Computed energy above the bulk and minimum direct gap of single layers

Calculations with rev-vdW-DF2 in CP2K supplied the energy above the bulk and minimum direct gap shown here for 11 single layers.

```
crystal    energy above the bulk (J/m²)  minimum direct gap (eV)
ZrHfO4                            0.290                      4.7
PtSnS4                            0.374                      1.8
MoSeS                             0.481                      1.6
GeSnS4                            0.356                      1.3
ZrSeS                             0.339                      1.2
ZrHfS4                            0.412                      1.1
HfPtS4                            0.396                      1.1
In2TeSe                           0.264                      1.0
GeSn2Se6                          0.328                      0.8
Nb2Sn3S10                         0.396                      0.5
TiS3                              0.385                      0.3
```

At 4.7 eV, the minimum direct gap of ZrHfO4 is the largest listed. TiS3 sits at the other end with 0.3 eV. No clear relation between energy above the bulk and minimum direct gap appears in this table. Splitting the table, the 3 crystals that contain zirconium average 2.3 eV in minimum direct gap, while the others average 1.1 eV.